## Films with (110) faces: work function and density of states near the Fermi level

Calculated values of the work function and density of states near the Fermi level follow for 19 films with (110) faces. The method is AM05, and the program is SIESTA 5.4.2. The crystal structures had been relaxed with PBE beforehand.

\begin{tabular}{lrrrr}
\hline
crystal & crystal structure & film & work function (eV) & DOS within 0.2 eV of the Fermi level (states/eV per atom) \\
\hline
Fe2NiRu(110) & P4/mmm & 8.4 Å & 4.556 & 1.51 \\
MnGa(110) & P4/mmm & 3.8 Å & 4.186 & 1.10 \\
TaMo2(110) & Fmmm & 5.3 Å & 3.547 & 1.10 \\
FeNi2(110) & I4/mmm & 8.9 Å & 4.376 & 1.00 \\
Fe5Ni4Pt(110) & Pmmm & 8.4 Å & 4.792 & 0.92 \\
FePd(110) & P4/mmm & 9.6 Å & 4.354 & 0.90 \\
Fe2CoNi(110) & P4/mmm & 8.2 Å & 4.452 & 0.84 \\
Mn3Zn2Al(110) & P4/mmm & 5.8 Å & 3.876 & 0.78 \\
LuAu(110) & CsCl type & 20.0 Å & 3.088 & 0.57 \\
Ta2Nb4C3(110) & C2/m & 9.2 Å & 2.813 & 0.57 \\
TiSiGe(110) & F222 & 8.5 Å & 3.762 & 0.57 \\
HfTiSi2Ge2(110) & F222 & 6.6 Å & 4.481 & 0.47 \\
TiSnTe4(110) & Imma & 11.4 Å & 4.626 & 0.47 \\
CuSn4(110) & Ccce & 11.4 Å & 4.011 & 0.46 \\
SrAg2(110) & Imma & 10.3 Å & 2.647 & 0.45 \\
In2TeSe(110) & P4/mmm & 9.2 Å & 4.278 & 0.43 \\
NiSiGe(110) & half-Heusler & 9.9 Å & 4.587 & 0.35 \\
Zr2CN(110) & P4/mmm & 7.0 Å & 2.752 & 0.29 \\
GePb(110) & zinc blende & 18.2 Å & 4.130 & 0.22 \\
\hline
\end{tabular}

Sorting by the work function does not give any clear pattern in the density of states near the Fermi level. With work function values of 4.556 eV and 4.481 eV, Fe2NiRu(110) and HfTiSi2Ge2(110) are nearly alike in this respect, yet their density of states near the Fermi level is 1.51 states/eV per atom and 0.47 states/eV per atom, respectively. The work function ranges from 2.647 eV for SrAg2(110) to 4.792 eV for Fe5Ni4Pt(110). Mean work function: 4.553 eV for the 5 crystals that contain nickel, 3.754 eV for the rest.